## Band gap and refractive index at 193 nm across a set of crystals that contain oxygen

For 6 crystals that contain oxygen, we calculated the band gap and refractive index at 193 nm with MVS in VASP, and the results are listed in the table. Before these calculations, the structures had been relaxed with r2SCAN+rVV10, which is not the method used for the values here. One column is not a result of the calculations at all: the mean atomic mass is given by the formula.

| crystal | structure | band gap (eV) | mean atomic mass (u) | refractive index at 193 nm |
|---|---|---|---|---|
| PdGeO3 | C2/m | 0.756 | 45.4 | 1.639 |
| Sn2O3 | R-3 | 2.544 | 57.1 | 1.680 |
| GePb5O8 | P-1 | 2.807 | 88.3 | 1.850 |
| SnPb5O8 | P-1 | 3.049 | 91.6 | 1.702 |
| GeSnO3 | R-3 | 3.091 | 47.9 | 1.765 |
| Ge2O3 | R-3 | 3.322 | 38.7 | 1.890 |

As a rule, the crystals with a larger band gap also have a higher refractive index at 193 nm, though the rule is not strict. The tendency does not hold everywhere. Take SnPb5O8 and GePb5O8: SnPb5O8 has the larger band gap, 3.049 eV against 2.807 eV, but its refractive index at 193 nm of 1.702 is lower than the 1.850 of GePb5O8.